The table below lists the electron affinity and ionisation energy I have calculated so far for 11 films with (100) faces, using HSEsol in VASP. For the structures I used geometries previously relaxed with PBE.

| crystal | crystal structure | film | electron affinity (eV) | ionisation energy (eV) |
|---|---|---|---|---|
| Na4MgTe2Cl2(100) | I4/mmm | 8.8 Å | 2.9 | 4.812 |
| SnPb4SeS4(100) | I4mm | 4.3 Å | 3.1 | 5.290 |
| Si2Ge3Sn(100) | I-4m2 | 8.2 Å, H-capped | 3.4 | 4.831 |
| CuBiSeO(100) | P4/nmm | 7.9 Å | 3.7 | 4.933 |
| Ga4InAs5(100) | Imm2 | 8.3 Å | 3.8 | 5.443 |
| AlGa2As3(100) | I-4m2 | 8.1 Å | 3.8 | 5.597 |
| GaInSbAs(100) | Pmm2 | 10.9 Å | 4.0 | 4.990 |
| HfTiO4(100) | P-42_1m | 9.5 Å | 4.2 | 8.736 |
| InTe(100) | I4/mcm | 8.6 Å | 4.5 | 5.511 |
| LiAgF2(100) | Pmn2_1 | 9.4 Å | 4.6 | 7.385 |
| TiO2(100) | – | 9 Å, O at the surface | 4.9 | 8.819 |

On the whole, a higher ionisation energy is mostly found in the crystals whose electron affinity is larger. The trend fails for CuBiSeO(100) and SnPb4SeS4(100). CuBiSeO(100) leads in electron affinity, 3.7 eV to 3.1 eV, and yet its ionisation energy of 4.933 eV is lower than the 5.290 eV of SnPb4SeS4(100).